### Point defects in crystals that contain oxygen: maximum atomic spin moment, maximum shift of a host atom and outward shift of the neighbours

For 11 point defects in crystals that contain oxygen, we collect here the maximum atomic spin moment, maximum shift of a host atom and outward shift of the neighbours as obtained from r2SCAN calculations carried out in VASP.

```
crystal,crystal structure,defect,max. spin moment of an atom (μB),max. shift of a host atom (Å),mean outward shift of neighbours (Å)
Rb3NbO8,I-42m,"Rb vacancy (8-fold site), cell of 23 atoms",0.11,0.183,0.0
K3TaO8,I-42m,"K vacancy (4-fold site), cell of 23 atoms",0.11,0.103,0.0
SrAu2O4,I4_1/a,"Sr vacancy, cell of 27 atoms",0.15,0.115,0.1
MgZnO2,P3m1,"Zn vacancy, cell of 35 atoms",0.29,0.388,0.2
TaNb3Al4O16,Immm,"Al vacancy (site 1 of 2), cell of 23 atoms",0.43,0.357,0.2
Al2O3,R-3,"Al vacancy (site 3 of 3), cell of 39 atoms",0.58,0.181,0.1
AlGa2InO6,R3,"In vacancy, cell of 39 atoms",0.58,0.345,0.1
Hf3SnO8,Immm,"Hf vacancy (site 2 of 2), cell of 23 atoms",0.67,0.585,0.2
ZrO2,P4_2/nmc,"Zr vacancy, cell of 23 atoms",0.68,0.291,0.0
HfTiO4,Pmc2_1,"Hf vacancy, cell of 23 atoms",0.71,2.685,-0.3
Li2TaNbO6,R3,"Nb vacancy, cell of 39 atoms",0.92,0.664,0.2
```

In most cases, a crystal with a larger maximum shift of a host atom than another also has a larger maximum atomic spin moment. Among the departures from this tendency is the Zn vacancy in MgZnO2. Its maximum shift of a host atom of 0.388 Å exceeds the 0.291 Å of the Zr vacancy in ZrO2, whereas its maximum atomic spin moment (0.29 μB) is smaller than the 0.68 μB found for the Zr vacancy in ZrO2. A similar maximum shift of a host atom does not guarantee a similar maximum atomic spin moment. For the Rb vacancy in Rb3NbO8 and the Al vacancy in Al2O3, the maximum shifts of a host atom are 0.183 Å and 0.181 Å, while the maximum atomic spin moments are 0.11 μB and 0.58 μB.